## Table of defect formation energy, outward shift of the neighbours and density of states near the Fermi level for point defects in crystals that contain zirconium

Calculated values, LDA in VASP 6.6.1: defect formation energy, outward shift of the neighbours and density of states near the Fermi level for 18 point defects in crystals that contain zirconium, one row per crystal.

| crystal | crystal structure | defect | defect formation energy (eV) | mean outward shift of neighbours (Å) | DOS within 0.4 eV of the Fermi level (states/eV per atom) |
|---|---|---|---|---|---|
| ZrHfAl | Ima2 | Zr vacancy, cell of 23 atoms | 3.2 | −0.09 | 0.949 |
| ZrAs2 | Pnma | As vacancy (8-fold site), cell of 23 atoms | 1.4 | −0.07 | 0.256 |
| ZrTaC2 | R-3m | Ta-on-Zr antisite, cell of 28 atoms | 0.8 | −0.05 | 0.280 |
| ZrHf2TiSi8 | Pm | Ti-on-Hf antisite (site 2 of 2), cell of 24 atoms | 0.1 | −0.04 | 0.265 |
| ZrHfTa2Si4 | Pmm2 | Ta-on-Zr antisite, cell of 32 atoms | 0.3 | −0.03 | 0.461 |
| Zr2Ni | I4/mcm | Ni vacancy, cell of 23 atoms | 2.0 | 0.00 | 1.070 |
| ZrHfMoN3 | P3m1 | N vacancy (site 1 of 6), cell of 47 atoms | 4.2 | 0.02 | 0.426 |
| ZrHfN2 | P-3m1 | N vacancy (next to 3 Hf and 3 Zr), cell of 31 atoms | 4.3 | 0.04 | 0.296 |
| ZrHfTiN3 | P3m1 | N vacancy (next to 3 Ti and 3 Zr), cell of 23 atoms | 3.7 | 0.07 | 0.374 |
| ZrTiN | Pmn2_1 | Ti vacancy, cell of 23 atoms | 4.1 | 0.08 | 0.645 |
| ZrHf2CN2 | Imm2 | Zr vacancy, −1% biaxial strain in the (001) plane, cell of 29 atoms | 4.8 | 0.08 | 0.209 |
| ZrNbCN | R3m | Nb vacancy, cell of 27 atoms | 4.3 | 0.09 | 0.259 |
| Zr4HfCN4 | R-3m | Zr vacancy (next to 6 N), cell of 29 atoms | 3.9 | 0.09 | 0.244 |
| ZrSnTe | P4/nmm | Te-on-Zr antisite, cell of 24 atoms | 3.9 | 0.10 | 0.321 |
| ZrN | NiAs type | Zr vacancy, cell of 35 atoms | 0.7 | 0.10 | 0.275 |
| ZrTiN2 | R-3m | Ti vacancy, cell of 27 atoms | 3.8 | 0.11 | 0.279 |
| Sc2ZrAs2Se2 | Pmmm | Se vacancy (next to 2 Sc and 2 Zr), cell of 27 atoms | 2.9 | 0.16 | 0.337 |
| ZrPtSi2 | Pmma | Zr-on-Pt antisite, cell of 32 atoms | 0.8 | 0.21 | 0.483 |

The Zr-on-Pt antisite in ZrPtSi2 has the largest outward shift of the neighbours in the table (0.21 Å), and the Zr vacancy in ZrHfAl has the smallest outward shift of the neighbours (−0.09 Å). I checked whether the outward shift of the neighbours tracks the defect formation energy, and in this set it does not in any clear way.

For the record: neutral defects only, and energies relative to the pure elements for any atoms exchanged.